Data for crystals of three elements: density and volume per atom

This table holds calculated density and volume per atom for 9 crystals of three elements. I ran the calculations in GPAW 26.7.0 at the LDA level. The mean atomic mass is listed for reference and follows from the formula alone.

```
crystal,structure,mean atomic mass (u),density (g/cm³),volume per atom (Å³)
KMo3S3,P6_3/m,60.45,5.1,19.543
Ti2GeO6,C222,29.37,2.6,18.465
GaAlN2,Pmn2_1,31.18,4.8,10.888
TiZnRh2,Heusler,79.77,10.0,13.305
WMoO6,P4mm,46.97,5.8,13.412
LiGa2Rh,Heusler,62.32,7.9,13.130
Al5BP6,P31m,27.63,2.5,18.391
ZrHfGa,Ima2,113.15,9.9,18.899
InAlN2,Pmn2_1,42.45,5.7,12.406
```

The volume per atom and the mean atomic mass do not appear to be related in any clear way here.

The densities here are probably slightly too high, since LDA usually gives volumes slightly smaller than measured.